## How films with (010) faces compare: work function and density of states near the Fermi level

Below are calculated work function and density of states near the Fermi level for 9 films with (010) faces. The calculations used PBEsol and ran in GPAW. The crystal structures were relaxed beforehand with a different method, PBE.

```
crystal        crystal structure                     film  work function (eV)  DOS within 0.2 eV of the Fermi level (states/eV per atom)
HfTaSi(010)                 Amm2                    3.5 Å               3.931                                                      0.968
TiSi(010)                   Pnma                    7.3 Å               4.014                                                      0.689
Nb2AsP(010)                 Imm2                    6.9 Å               4.674                                                      0.658
WSiGe(010)                  Pmmn                   12.1 Å               4.524                                                      0.657
HfTiSi2(010)              Pmc2_1                   15.4 Å               3.997                                                      0.615
CuAgS2(010)               P2_1/c                    7.2 Å               5.266                                                      0.566
BeAl2Ni3(010)                  –  12 Å, Al at the surface               4.709                                                      0.497
PdPtSi2(010)              Pmc2_1                   12.2 Å               4.851                                                      0.447
PdPtGe2(010)              Pmn2_1                   17.4 Å               4.724                                                      0.386
```

At the top for density of states near the Fermi level stands HfTaSi(010), with 0.968 states/eV per atom. At the bottom stands PdPtGe2(010), with 0.386 states/eV per atom. There is a clear trend. A larger work function tends to come with a lower density of states near the Fermi level. A few crystals may break it.

The tendency does not hold for Nb2AsP(010) and HfTiSi2(010). With 4.674 eV against 3.997 eV, Nb2AsP(010) has the larger work function, but with 0.658 states/eV per atom against 0.615 states/eV per atom, its density of states near the Fermi level is higher. By work function, Nb2AsP(010) and PdPtGe2(010) are almost twins, at 4.674 eV and 4.724 eV. By density of states near the Fermi level they are not. It is 0.658 states/eV per atom for Nb2AsP(010) and 0.386 states/eV per atom for PdPtGe2(010).